## Computed band gaps for crystals that contain aluminium

This report covers 20 crystals that contain aluminium. Their band gaps were obtained from PBE calculations carried out in ABINIT 10.8.3 and are given in the following table. The structures used here were relaxed beforehand with PBEsol. The column for mean atomic mass requires no calculation, since it is determined by the formula.

```
crystal              mean atomic mass (u)  band gap (eV)
Al5SbP4 (I-4)                       38.06            1.4
Sc3AlN4 (Pmmm)                      27.23            0.3
Al5W (P6_322)                       53.12            0.0
Al2Ga2As3P (Amm2)                   56.14            1.1
YScAl2N4 (Pmmm)                     30.48            0.8
AlInBiP (R3m)                       95.44            0.0
Sc2V2AlGaAs2 (Pm)                   54.79            0.0
AlGa2Sb3 (P3m1)                     88.62            0.3
Sc2AlN3 (I4/mmm)                    26.49            0.3
AlCuRu (I4mm)                       63.87            0.0
Al2SbP (R3m)                        51.67            0.4
Zn2Al2O5 (P6_3/mmc)                 29.41            2.2
TaNbAl6 (P4/mmm)                    54.47            0.0
ScAlGaN3 (I4mm)                     30.61            0.8
Al3GaO6 (R-3)                       24.67            4.8
Al3Ga3AsP5 (Cm)                     43.33            1.5
AlInO3 (R32)                        37.96            2.6
Al2B3N5 (R3m)                       15.64            2.7
Al7InN8 (Cm)                        25.98            3.2
TiAlMoC (P-6m2)                     45.70            0.0
```

The 3 crystals that contain oxygen have a mean band gap of 3.2 eV, compared with 0.8 eV for the others. On the whole, band gap and mean atomic mass move in opposite directions across the table, although individual crystals depart from this. The comparison of Al3Ga3AsP5 with Sc2AlN3 runs against this tendency. Although the band gap of Al3Ga3AsP5 is larger, at 1.5 eV compared with 0.3 eV, its mean atomic mass of 43.33 u is higher than the 26.49 u of Sc2AlN3. As a rule, PBE yields band gaps that are smaller than measured ones.